The bulk modulus, shear modulus, formation energy and mean nearest-neighbour distance of 14 crystals of four elements are tabulated below. I obtained them from calculations with SevenNet-0, carried out in SevenNet.

| crystal | structure | bulk modulus (GPa) | shear modulus (GPa) | formation energy (eV/atom) | mean nearest-neighbour distance (Å) |
|---|---|---|---|---|---|
| CoNiCuRh | Cm | 205 | 60.10 | 0.10 | 2.492 |
| ZrHfRe2Si2 | Pm | 198 | 51.39 | -0.77 | 2.585 |
| CoRuSiGe | P4mm | 195 | 20.31 | -0.33 | 2.466 |
| W2MoSi3Ge3 | Cm | 180 | 53.78 | -0.25 | 2.648 |
| Hf2CoNi3Si4 | C222 | 173 | 41.90 | -0.78 | 2.378 |
| Ba3Hf2TaO9 | P4/mmm | 161 | 85.00 | -3.25 | 2.257 |
| Sc2AgGeN4 | P-6m2 | 153 | 36.47 | -0.61 | 2.049 |
| NiCu7Ag2Pt2 | Pmmm | 145 | 41.27 | -0.01 | 2.596 |
| La3In4BiO12 | Pm | 134 | 46.56 | -2.26 | 2.229 |
| Mg3Zn2CdO6 | Pm | 113 | 38.55 | -1.97 | 2.007 |
| Sr2GaAuO4 | P4/mmm | 100 | 46.43 | -1.73 | 2.251 |
| ScMn2AlAs | I4mm | 83 | 21.44 | -0.45 | 2.516 |
| Mg2Ge2AsP3 | C2 | 59 | 19.20 | -0.32 | 2.422 |
| CaCuAuSn2 | P-1 | 56 | 9.50 | -0.42 | 2.758 |

The mean nearest-neighbour distance ranges from 2.007 Å for Mg3Zn2CdO6 to 2.758 Å for CaCuAuSn2. In general, a higher formation energy goes with a larger mean nearest-neighbour distance in this set, with some exceptions. Not every crystal fits. Compared with CaCuAuSn2, CoNiCuRh has a higher formation energy (0.10 eV/atom versus -0.42 eV/atom) but a smaller mean nearest-neighbour distance (2.492 Å versus 2.758 Å).